This entry gives mean nearest-neighbour distance and density for 21 crystals that contain nickel. The values come from PBEsol calculations in the unnamed code. The mean atomic mass is not a calculated result. It follows from the formula.

```
crystal	structure	mean atomic mass (u)	mean nearest-neighbour distance (Å)	density (g/cm³)
La11In9Ni4	Cmmm	117	2.9878	7.4
MgNi2Sn	Heusler	65	2.6382	7.6
In4Ni5Cu2Ag2Pd3	Cm	88	2.6240	10.2
NiCu2Sb	Heusler	77	2.6096	9.3
NiMo	Pmma	77	2.5735	10.1
ZnNi3Ru2	P4/mmm	74	2.5351	10.4
Mn2FeNi3	P4mm	57	2.4255	9.0
NiRuGe2	P2_1	76	2.4222	9.6
NiSiGe	P4/nmm	53	2.3768	6.3
Ni3PdIr4Si5Ge3	Pm	88	2.3726	10.5
Ni4Bi3AsP4	P1	88	2.3496	8.7
Ni3Sn2P2	R-3m	68	2.3417	7.5
CoNiSi2	P2_1	43	2.3171	6.7
ZrNi6Si4	P-6m2	51	2.2987	7.0
Fe2CoNiB2	Fmm2	42	2.1077	8.1
Cd2Co3Ni3N2	P4mm	61	2.0462	9.2
NiPd5C2	C2	77	1.9770	10.4
Cr2NiO4	spinel	32	1.9491	5.4
MgNiO3	R-3	26	1.8869	4.7
NiCuO2	I4_122	39	1.8788	6.3
LuNi2B2C	I4/mmm	54	1.8327	8.8
```

The mean nearest-neighbour distance of La11In9Ni4 is 2.9878 Å, the largest here. The mean nearest-neighbour distance of LuNi2B2C is 1.8327 Å, the smallest here. Mean nearest-neighbour distance and mean atomic mass tend to rise together. Where the mean nearest-neighbour distance is larger, the mean atomic mass is mostly higher. An example that breaks the trend is MgNi2Sn, whose mean nearest-neighbour distance of 2.6382 Å is larger than the 2.3726 Å of Ni3PdIr4Si5Ge3, but whose mean atomic mass of 65 u is lower than the 88 u of Ni3PdIr4Si5Ge3. NiSiGe and NiPd5C2 also break the trend. NiSiGe has the larger mean nearest-neighbour distance (2.3768 Å against 1.9770 Å), but its mean atomic mass of 53 u is lower than the 77 u of NiPd5C2. For NiPd5C2 and Cr2NiO4, the mean nearest-neighbour distance is close (1.9770 Å, 1.9491 Å). The mean atomic mass is 77 u for NiPd5C2 and 32 u for Cr2NiO4. The calculations say nothing about whether all these crystals can be made. Several are hypothetical.